Listed below are 7 crystals that contain nitrogen together with their formation energy and density, as calculated in the unnamed code at the PBEsol level. The mean atomic mass is simply read off from the formula of each crystal, not obtained from the calculations.

| crystal | structure | formation energy (eV/atom) | mean atomic mass (u) | density (g/cm³) |
|---|---|---|---|---|
| ZrTiN2 | Cm | -1.88 | 42 | 6.55 |
| Ti3TaCN3 | P-6m2 | -1.34 | 47 | 6.85 |
| YN | P6_3/mmc | -1.72 | 51 | 5.10 |
| NbMo3CN3 | P3m1 | -0.68 | 54 | 8.93 |
| Ga2In2AsN3 | R3m | -0.08 | 61 | 6.32 |
| In4PN3 | P3m1 | 0.07 | 67 | 6.27 |
| ZrHf3In4N8 | I4mm | -0.78 | 75 | 10.25 |

For the formation energy, the extremes are In4PN3 (0.07 eV/atom) and ZrTiN2 (-1.88 eV/atom), the former being the highest and the latter the lowest. The formation energy and the mean atomic mass tend to rise together: a higher formation energy mostly goes with a higher mean atomic mass.

Compare Ga2In2AsN3 with ZrHf3In4N8. The formation energy is -0.08 eV/atom for Ga2In2AsN3 and -0.78 eV/atom for ZrHf3In4N8, so Ga2In2AsN3 has the higher formation energy, but its mean atomic mass is lower: 61 u against 75 u. Averaged over the 3 crystals that contain indium, the formation energy is -0.26 eV/atom. For the remaining crystals it is -1.41 eV/atom.